The table lists Grüneisen parameter, Young's modulus and longitudinal speed of sound for 15 crystals of space group Cmcm. All values were calculated at the PET-OMAD-S level with UPET.

| crystal | Grüneisen parameter at 300 K | Young's modulus (GPa) | longitudinal speed of sound (km/s) |
|---|---|---|---|
| Si | 0.173 | 110 | 7.921 |
| VAlO4 | 0.729 | 206 | 7.878 |
| VAlB | 1.318 | 369 | 9.251 |
| CaSi | 1.318 | 98 | 6.644 |
| YSi | 1.337 | 149 | 6.061 |
| BaPd | 1.360 | 37 | 2.731 |
| TiAl2 | 1.466 | 158 | 7.178 |
| HfSi2 | 1.494 | 221 | 5.569 |
| ZrSi2 | 1.499 | 225 | 7.088 |
| YGa | 1.540 | 95 | 4.498 |
| ZrSi | 1.589 | 216 | 6.606 |
| CaGa | 1.615 | 62 | 4.394 |
| HfNi | 1.656 | 129 | 4.093 |
| K2AuSb | 1.833 | 21 | 2.355 |
| Al2Cu | 2.419 | 90 | 5.557 |

Young's modulus and longitudinal speed of sound tend to rise together across the table. One exception: Young's modulus is 221 GPa for HfSi2 and 110 GPa for Si, while longitudinal speed of sound is 5.569 km/s for HfSi2 and 7.921 km/s for Si, so the longitudinal speed of sound of HfSi2 is lower despite its higher Young's modulus. Mean Young's modulus: 206 GPa for the 4 crystals that contain aluminium, 124 GPa for the rest.